The values below are calculated, not measured. They give the Fermi velocities of 9 crystals of space group I4/mmm, from vdW-DF-cx runs in SIESTA. Unlike the other columns, the mean atomic mass follows directly from the formula.

| crystal | mean atomic mass (u) | mean Fermi velocity (×10⁵ m/s) |
|---|---|---|
| HgBi3 | 207 | 10.197 |
| MnAu2 | 150 | 8.262 |
| HgSb3 | 141 | 10.171 |
| PdAs2 | 85 | 7.744 |
| HfAl3 | 65 | 6.439 |
| Si2Sn | 58 | 12.163 |
| NbSi2 | 50 | 6.761 |
| VSi2 | 36 | 5.061 |
| TiAl3 | 32 | 4.559 |

The table shows a trend. When the mean atomic mass is higher, the Fermi velocity is mostly higher too. Among the departures from this tendency is MnAu2. Its mean atomic mass of 150 u exceeds the 58 u of Si2Sn, whereas its Fermi velocity (8.262 ×10⁵ m/s) is lower than the 12.163 ×10⁵ m/s found for Si2Sn. The Fermi velocity is highest for Si2Sn (12.163 ×10⁵ m/s) and lowest for TiAl3 (4.559 ×10⁵ m/s).